7 point defects in crystals that contain scandium. Columns: outward shift of the neighbours and defect formation energy. Values calculated with PET-OMat-S, run in UPET.

| crystal | crystal structure | defect | mean outward shift of neighbours (Å) | defect formation energy (eV) |
|---|---|---|---|---|
| Sc2Sn2O7 | Fd-3m | Sc vacancy, cell of 43 atoms | 0.204 | 12.36 |
| ScAlIn2O6 | R3 | In-on-Al antisite, cell of 40 atoms | 0.181 | 3.88 |
| YScO3 | R3c | Y-on-Sc antisite, cell of 30 atoms | 0.099 | 0.23 |
| Sc4AlN5 | C2/m | N vacancy (next to 6 Sc), cell of 29 atoms | 0.068 | 3.77 |
| ScZnInO4 | R3m | In-on-Zn antisite, cell of 49 atoms | 0.065 | 0.02 |
| ScInN2 | P4/mmm | N vacancy (next to 4 In and 2 Sc), cell of 31 atoms | -0.010 | 1.51 |
| YScN2 | P4/mmm | Sc-on-Y antisite, cell of 32 atoms | -0.058 | -0.46 |

Where the defect formation energy is higher, the outward shift of the neighbours is mostly larger too. The N vacancy in Sc4AlN5 vs the Y-on-Sc antisite in YScO3: the defect formation energy of the N vacancy in Sc4AlN5 is higher (3.77 eV vs 0.23 eV), its outward shift of the neighbours smaller (0.068 Å vs 0.099 Å). Contrary to the trend. Of all entries, the Sc vacancy in Sc2Sn2O7 has the highest defect formation energy and the Sc-on-Y antisite in YScN2 the lowest (12.36 eV and -0.46 eV).